# Volume per atom and density of states near the Fermi level of crystals that contain nickel

This table holds calculated volume per atom and density of states near the Fermi level for 9 crystals that contain nickel. The method was PBEsol, run in VASP. Bear in mind that the mean atomic mass is not a computed value. The formula fixes it.

\begin{tabular}{lrrr}
\hline
crystal & volume per atom (Å³) & DOS within 0.2 eV of the Fermi level (states/eV per atom) & mean atomic mass (u) \\
\hline
InNiCuPd (Pmmm) & 13.912 & 0.31 & 86 \\
Zn3Ni3Ge2 (Pmm2) & 12.606 & 0.39 & 65 \\
Ni4CuPdSn2 (R-3m) & 13.201 & 0.55 & 80 \\
NiIrSiGe (Pmc2\_1) & 13.696 & 0.34 & 88 \\
Ni2OsSi (Heusler) & 11.691 & 1.06 & 84 \\
NiPd2IrGe4 (Pm) & 15.058 & 0.28 & 94 \\
NiPtSiGe (P2\_1/m) & 14.090 & 0.36 & 89 \\
Ni4BC (I422) & 8.407 & 0.54 & 43 \\
CoNi (CsCl type) & 10.519 & 1.75 & 59 \\
\hline
\end{tabular}

Compare the volume per atom with the density of states near the Fermi level. In most cases the crystal whose volume per atom is larger has the lower density of states near the Fermi level. Ni2OsSi and Ni4BC break the pattern. With 11.691 Å³ against 8.407 Å³, Ni2OsSi has the larger volume per atom. Its density of states near the Fermi level of 1.06 states/eV per atom is higher than the 0.54 states/eV per atom of Ni4BC. Split the table in two. The 4 crystals that contain germanium have a mean density of states near the Fermi level of 0.34 states/eV per atom. The others have a mean of 0.84 states/eV per atom.